# Distance to the site's neighbours, change in volume per atom and substitution energy of tin-doped crystals that contain cobalt

Listed below are 7 tin-doped crystals that contain cobalt together with their distance to the site's neighbours, change in volume per atom and substitution energy. All values were obtained from PET-OMat-S calculations performed in UPET.

| crystal | crystal structure | defect | mean distance to neighbours (Å) | change in volume (%) | substitution energy (eV) |
|---|---|---|---|---|---|
| Al5Co2 | P6_3/mmc | Sn-doped, cell of 28 atoms | 2.69 | 2.761 | 1.87 |
| FeCo2Si | Heusler | Sn-doped, cell of 32 atoms | 2.56 | 2.615 | 1.71 |
| VCoSi | half-Heusler | Sn-doped, cell of 24 atoms | 2.46 | 2.740 | 1.66 |
| Al3CoNi2 | P-3m1 | Sn-doped, cell of 36 atoms | 2.59 | 1.828 | 1.62 |
| Ti3AlCo4 | Im-3m | Sn-doped, cell of 32 atoms | 2.63 | 1.674 | 1.13 |
| Ga4FeCo3 | P4/mmm | Sn-doped, cell of 32 atoms | 2.57 | 1.807 | 1.05 |
| InCo3BiS2 | R-3m | Sn-doped, cell of 28 atoms | 2.75 | -1.180 | -0.73 |

Sn-doped Al5Co2 shows the highest substitution energy in the set, 1.87 eV, while Sn-doped InCo3BiS2 shows the lowest, -0.73 eV. As a tendency, the change in volume per atom is larger for crystals whose substitution energy is higher. The tendency does not hold for Sn-doped FeCo2Si and Sn-doped VCoSi. Although the substitution energy of Sn-doped FeCo2Si is higher (1.71 eV compared with 1.66 eV), its change in volume per atom, 2.615 %, is smaller than that of Sn-doped VCoSi, 2.740 %. Each defect is neutral. The reference for its energy is the exchange of atoms with the pure elements.